# Crystals of two elements and their Young's modulus, mean nearest-neighbour distance and elastic constant C44

This table covers 18 crystals of two elements. It gives their Young's modulus, mean nearest-neighbour distance and elastic constant C44, calculated with PET-OMat-S. The program was UPET.

```
crystal              Young's modulus (GPa)  mean nearest-neighbour distance (Å)  C44 (GPa)
TiC (zinc blende)                    136.8                                2.051       65.4
Fe3Co2 (I4/mmm)                      224.0                                2.461      119.8
NiSe (P4_2/mmc)                       47.5                                2.326        8.1
GaH3 (Fd-3m)                          61.4                                1.754       30.6
ZrNb2 (cubic Laves)                   57.8                                2.946       23.6
MgTe (zinc blende)                    23.6                                2.820       13.0
Co3Pt (Cu3Au type)                   234.7                                2.582      139.6
TiTa6 (R-3)                           92.0                                2.850       29.3
VN (rock salt)                       378.1                                2.063      113.9
InAg3 (Cu3Au type)                    34.7                                2.995       33.6
CrH2 (fluorite)                       76.3                                1.790       21.4
TiZn (CsCl type)                     132.0                                2.725       94.9
GePb2 (P-3m1)                         30.2                                2.781       12.1
Cu3Pd2 (R-3m)                        146.1                                2.576       49.1
NiMo3 (Cu3Au type)                   129.6                                2.734      122.0
GeSn (zinc blende)                    67.5                                2.691       35.6
TaP (P-62m)                          107.2                                2.435       71.9
TaBe12 (I4/mmm)                      316.4                                2.162      149.6
```

The elastic constant C44 ranges from 8.1 GPa for NiSe to 149.6 GPa for TaBe12. As a rule, the elastic constant C44 is higher where the Young's modulus is higher. The rule is not strict. An exception: CrH2 has a higher Young's modulus than InAg3 (76.3 GPa against 34.7 GPa). Its elastic constant C44 is lower all the same (21.4 GPa against 33.6 GPa).